### Computed band gaps for crystals that contain copper

For this sheet I ran r2SCANh calculations in VASP 6.6.1 on 11 crystals that contain copper. The table gives the resulting band gaps. I took the crystal structures from earlier relaxations with HSE06. I did not calculate the mean atomic mass. It is fixed by the chemical formula alone.

| crystal | mean atomic mass (u) | band gap (eV) |
|---|---|---|
| Cd2CuAg3I8 (C2) | 116.23 | 2.629 |
| CuAgSb2S4 (Pmn2_1) | 67.90 | 1.622 |
| Zn2InCuS4 (I-42m) | 54.67 | 1.908 |
| Ga3CuP2S2 (P-4m2) | 49.85 | 1.711 |
| CuSbS2 (Pnma) | 62.36 | 1.631 |
| Cu3AgSb4S8 (Pm) | 65.13 | 1.564 |
| CdCuAgI4 (I-4) | 113.06 | 2.562 |
| Ga3CuP2Te2 (P-4m2) | 73.73 | 1.126 |
| CuAg3Sb4S8 (Pm) | 70.67 | 1.703 |
| Cu2HgSiS4 (I-42m) | 60.50 | 1.403 |
| CuAg5As2S8 (C2) | 63.08 | 1.406 |

In this table Cd2CuAg3I8 has the largest band gap, 2.629 eV, and Ga3CuP2Te2 the smallest, 1.126 eV. Knowing the mean atomic mass of a crystal in this table tells me little about its band gap. I average the band gap separately: 1.619 eV for the 8 crystals that contain sulfur, and 2.106 eV for the rest.